The table gives transverse speed of sound, minimum optical phonon frequency, Poisson's ratio and mean nearest-neighbour distance of 15 crystals that contain carbon. These are calculated values, obtained with PET-MAD-S 1.6 in UPET.

| crystal | transverse speed of sound (km/s) | min. optical phonon at Γ (cm⁻¹) | Poisson's ratio | mean nearest-neighbour distance (Å) |
|---|---|---|---|---|
| Ge4Pb7C3 (R3m) | 1.720 | 18.73 | 0.3084 | 2.4975 |
| Ta8C5 (R-3m) | 2.950 | 125.56 | 0.2748 | 2.1835 |
| VSbC2 (P6_3mc) | 3.118 | 52.12 | 0.3330 | 2.0297 |
| TaMoC2 (P4/mmm) | 3.224 | -133.47 | 0.3133 | 2.2050 |
| Hf4SiC3 (P6_3/mmc) | 3.259 | 38.33 | 0.2277 | 2.3347 |
| ZrTa3C4 (Pmmm) | 3.475 | 68.08 | 0.2489 | 2.2413 |
| TaNb3C4 (Pm-3m) | 3.640 | -76.36 | 0.2645 | 2.2428 |
| TiTa2NbC4 (C2/m) | 3.976 | 105.19 | 0.2243 | 2.1972 |
| Zr2MoCN2 (P3m1) | 4.008 | 104.49 | 0.2880 | 2.2116 |
| Hf3Ti2NbC6 (C2/m) | 4.318 | 110.95 | 0.1951 | 2.2359 |
| Ti3Al2WC2 (P3m1) | 4.344 | 86.77 | 0.1873 | 2.2813 |
| Zr3Nb2C5 (I4/mmm) | 4.876 | 114.56 | 0.2105 | 2.2662 |
| TiNbCN (P4/mmm) | 4.973 | 184.02 | 0.2345 | 2.1849 |
| V4C3 (Cmmm) | 5.112 | 162.69 | 0.2325 | 2.0134 |
| Si4SnC5 (Cm) | 6.072 | 157.47 | 0.1827 | 1.9074 |

The transverse speed of sound of Si4SnC5 is the highest in the set (6.072 km/s). The transverse speed of sound of Ge4Pb7C3 is the lowest (1.720 km/s). Sorting by Poisson's ratio roughly reverses the order by transverse speed of sound. A higher Poisson's ratio mostly means a lower transverse speed of sound.

Zr2MoCN2 and Hf4SiC3 go against this. Zr2MoCN2 has the higher Poisson's ratio (0.2880 against 0.2277), yet its transverse speed of sound is higher: 4.008 km/s against 3.259 km/s. V4C3 and Hf3Ti2NbC6 are another exception. V4C3 has the higher Poisson's ratio (0.2325 against 0.1951), but its transverse speed of sound is higher (5.112 km/s against 4.318 km/s). A negative entry in this table marks an imaginary frequency. Such a mode means the structure is unstable as given.